Exercise on crystals of space group Pm-3: lattice parameter a, maximum zone-centre phonon frequency without LO shift and elastic constant C44

For this exercise we calculated the lattice parameter a, maximum zone-centre phonon frequency without LO shift and elastic constant C44 of 13 crystals of space group Pm-3 with SevenNet-l3i5, using SevenNet 0.13.0, and collected the results in the table. The mean atomic mass in the table is not a result of the calculations. It follows from the formula alone.

```
crystal    a (Å)  max. phonon at Γ, no LO shift (cm⁻¹)  mean atomic mass (u)  C44 (GPa)
Ta6InSn     5.33                                 173.6                164.90       25.5
Ta6AgAu     5.26                                 191.9                173.82       20.2
Ta6AuPd     5.23                                 199.0                173.64       20.8
InW6Sn      5.15                                 220.2                167.07       43.4
Ta6FeNi     5.12                                 226.3                150.03       50.1
V6FePd      4.73                                 251.3                 58.49       60.4
V6NiGe      4.72                                 288.2                 54.62       52.0
Ta6AlSi     5.16                                 297.3                142.60       54.5
V6NiSi      4.68                                 324.1                 49.05       60.5
V6AlIn      4.92                                 333.3                 55.93       36.8
AlW6Si      5.01                                 350.1                144.76       67.2
V6AlP       4.70                                 351.9                 45.45       56.6
NaScPd6O8   5.79                                 491.1                 52.15       22.1
```

Compare the lattice parameter a with the elastic constant C44: where the first is larger, the second is usually lower. A counterexample is found in Ta6AlSi and V6AlIn: 5.16 Å against 4.92 Å in lattice parameter a, so Ta6AlSi has the larger lattice parameter a, but 54.5 GPa against 36.8 GPa in elastic constant C44, so its elastic constant C44 is higher. Split the table into the 3 crystals that contain silicon and the rest. The mean elastic constant C44 is 60.7 GPa in the first group and 38.8 GPa in the second.